**Maximum gap near the Fermi level, maximum atomic spin moment and distance to the site's neighbours for a set of point defects in crystals that contain sulfur**

We report here the maximum gap near the Fermi level, maximum atomic spin moment and distance to the site's neighbours of 13 point defects in crystals that contain sulfur, each calculated with r2SCAN in the unnamed code.

```
crystal	crystal structure	defect	max. gap near the Fermi level (eV)	max. spin moment of an atom (μB)	mean distance to neighbours (Å)
Hg3S2Cl2	I2_13	12.5% Se	0.9	0.54	2.800
CdSbS2Br	C2/m	25% Se	1.1	0.55	2.703
CuInS2	I-42d	Cr-doped, cell of 40 atoms	0.3	3.86	2.436
Cu2ZnSnS4	I-42m	Mn-doped, cell of 32 atoms	0.2	3.92	2.331
Cd5HgSeS5	P31m	6.67% As	0.7	0.25	2.596
In2SeS	–	P-doped, sheet, cell of 36 atoms	1.1	0.33	2.504
InAg2BiS4	Pmn2_1	Hg-doped, cell of 32 atoms	1.4	0.09	2.574
Ag2SO3	P2_1/c	Ga-doped, cell of 48 atoms	1.4	0.24	1.788
MgS	rock salt	12.5% As	2.1	0.33	2.659
SiS2	–	4.17% Ga, sheet	1.6	0.13	2.420
ZnS	R3m	5% Sb	1.3	0.31	2.694
Lu4S5O	C2	20% As	0.9	0.40	2.865
WMoSe2S2	–	Bi-doped, sheet, cell of 36 atoms	1.1	0.14	2.886
```

Crystals with a larger maximum atomic spin moment tend to have a smaller maximum gap near the Fermi level. One departure from this trend involves MgS with 12.5% As and Bi-doped WMoSe2S2: although the maximum atomic spin moment of MgS with 12.5% As is larger (0.33 μB versus 0.14 μB), its maximum gap near the Fermi level, 2.1 eV, is larger than that of Bi-doped WMoSe2S2, 1.1 eV. At 2.1 eV, the maximum gap near the Fermi level of MgS with 12.5% As is the largest in the table. That of Mn-doped Cu2ZnSnS4, 0.2 eV, is the smallest.